The values below are minimum direct gap, electron affinity, ionisation energy and surface energy of 10 films that contain scandium, computed with PBE as implemented in GPAW 26.7.0.

| crystal | crystal structure | film | minimum direct gap (eV) | electron affinity (eV) | ionisation energy (eV) | surface energy (J/m²) |
|---|---|---|---|---|---|---|
| ScPO4(110) | I4_1/amd | 9.4 Å | 4.111 | 3.7 | 7.829 | 0.7 |
| ScTaO4(100) | Cmmm | 13.4 Å | 1.605 | 5.8 | 6.742 | 1.6 |
| LiScS2(11-20) | R-3m | 7.4 Å | 2.010 | 3.5 | 5.503 | 0.8 |
| Cs2ScInF6(110) | Fm-3m | 10.0 Å | 3.063 | 2.3 | 5.284 | 0.2 |
| Sc2AlIn2N5(010) | Imm2 | 4.6 Å | 0.900 | 3.3 | 4.211 | 0.8 |
| Sc2AlInN4(010) | C2/m | 4.8 Å | 0.296 | 3.5 | 3.827 | 2.3 |
| YSc4N5(100) | C2/m | 9.4 Å | 0.689 | 3.1 | 3.766 | 2.8 |
| ScAlN2(110) | P4/mmm | 4.3 Å | 1.033 | 2.5 | 3.545 | 1.0 |
| YSc5N6(100) | C2/m | 9.7 Å | 0.713 | 3.0 | 3.400 | 2.6 |
| YScAlN3(100) | C2/m | 9.6 Å | 0.804 | 2.4 | 3.184 | 2.0 |

Of all entries, ScTaO4(100) has the largest electron affinity, 5.8 eV, and Cs2ScInF6(110) the smallest, 2.3 eV. As a tendency, the electron affinity grows with the ionisation energy across these crystals.

Cs2ScInF6(110) has a higher ionisation energy than YSc4N5(100) (5.284 eV against 3.766 eV), yet its electron affinity is smaller: 2.3 eV against 3.1 eV. For the 6 crystals that contain nitrogen, the mean electron affinity comes to 3.0 eV. The remaining crystals average 3.8 eV.